Crystals of space group Pmm2 that contain silicon: density, lattice parameter c, mean nearest-neighbour distance and lattice parameter b

This table gives calculated values of the density, lattice parameter c, mean nearest-neighbour distance and lattice parameter b for 7 crystals of space group Pmm2 that contain silicon, with every calculation done in the unnamed plane-wave code at the r2SCAN level.

```
crystal,density (g/cm³),c (Å),mean nearest-neighbour distance (Å),b (Å)
TiTaW2Si4,9.77,5.212,2.5574,7.6529
TiTaMo2Si4,7.35,5.208,2.5530,7.6664
TiTaV2Si4,6.50,4.803,2.5514,7.9957
Ti3WSi4,6.20,4.827,2.6152,8.1282
Ti3MoSi4,4.96,4.811,2.6140,8.1399
Ti3TaSi4,6.03,4.985,2.6588,8.3520
Ti3NbSi4,4.79,4.987,2.6639,8.3798
```

At 9.77 g/cm³, the density of TiTaW2Si4 is the highest in the table, whereas Ti3NbSi4 has the lowest density, with 4.79 g/cm³. In most cases, the crystals with a higher density are the ones whose lattice parameter b is smaller, so the two properties tend to change in opposite directions.

One exception can be seen when comparing Ti3TaSi4 with Ti3MoSi4. Although Ti3TaSi4 has the higher density (6.03 g/cm³ against 4.96 g/cm³), its lattice parameter b of 8.3520 Å is larger than that of Ti3MoSi4, which is 8.1399 Å. Taking only the 4 crystals that contain tantalum, the mean density is 7.41 g/cm³, while for the remaining crystals it is 5.32 g/cm³.